### Calculated minimum direct gap and effective hole mass of crystals that contain selenium

For 6 crystals that contain selenium, the minimum direct gap and effective hole mass were calculated with PBE, using GPAW 26.7.0, and are collected in the table below. All crystal structures had first been relaxed with PBE+D3(BJ), and the calculations start from these. The mean atomic mass is simply worked out from the formula, not obtained from the calculations.

```
crystal,structure,mean atomic mass (u),minimum direct gap (eV),hole mass (mₑ)
GaInSe2,R3m,85.6,0.343,0.125
In4Se3S,P3m1,91.0,0.447,0.154
GaInSeS,R3m,73.9,0.775,0.248
Sn4Se5S3,Cm,80.5,0.885,0.768
Mo2TeSe3,Pmc2_1,92.7,0.940,1.080
BiSeCl,Pnma,107.8,1.683,1.053
```

The largest minimum direct gap belongs to BiSeCl, at 1.683 eV. The smallest minimum direct gap belongs to GaInSe2, at 0.343 eV. There is a general trend in the table. When the minimum direct gap is larger, the effective hole mass is in most cases larger as well. Not every pair follows the tendency. BiSeCl has the larger minimum direct gap (1.683 eV, compared with 0.940 eV for Mo2TeSe3), yet its effective hole mass is smaller (1.053 mₑ, compared with 1.080 mₑ). If we take only the 3 crystals that contain indium, the mean minimum direct gap is 0.522 eV. The crystals outside this group give a mean of 1.169 eV.